On the formation energy, density and mean nearest-neighbour distance of crystals that contain selenium

For 10 crystals that contain selenium, formation energy, density and mean nearest-neighbour distance were calculated with PBEsol in the unnamed code and are tabulated below. The mean atomic mass is not a calculated result but follows from the formula.

| crystal | formation energy (eV/atom) | mean atomic mass (u) | density (g/cm³) | mean nearest-neighbour distance (Å) |
|---|---|---|---|---|
| NaLiIn2Se4 (C222_1) | −0.7655 | 72 | 4.1 | 2.5956 |
| Mg3Cu3SeS5 (P3m1) | −0.7189 | 42 | 3.5 | 2.3082 |
| Sn3Se2S (C2/m) | −0.4494 | 91 | 5.9 | 2.9198 |
| SnPb3Te2Se2 (Pm) | −0.4051 | 144 | 7.8 | 3.0138 |
| Pb2SeS3 (Fmm2) | −0.3341 | 98 | 6.9 | 2.4521 |
| PdSe (P4_2/m) | −0.3307 | 93 | 7.9 | 2.4323 |
| Tl3SbSe3 (R3m) | −0.2986 | 139 | 7.9 | 2.8149 |
| Pt4GeSe5 (R-3m) | −0.0792 | 125 | 11.4 | 2.6045 |
| W3MoSe12 (P4) | −0.0779 | 100 | 5.9 | 2.3428 |
| Si2SnSe8C (P3m1) | 0.3928 | 68 | 2.3 | 2.1454 |

Where the mean atomic mass is higher, the mean nearest-neighbour distance is usually larger too. An exception: W3MoSe12 has the higher mean atomic mass (100 u against 72 u for NaLiIn2Se4) but a smaller mean nearest-neighbour distance (2.3428 Å against 2.5956 Å). Likewise, Pb2SeS3 has a higher mean atomic mass than Sn3Se2S (98 u versus 91 u) but a smaller mean nearest-neighbour distance (2.4521 Å versus 2.9198 Å). The largest mean nearest-neighbour distance belongs to SnPb3Te2Se2 (3.0138 Å), the smallest to Si2SnSe8C (2.1454 Å).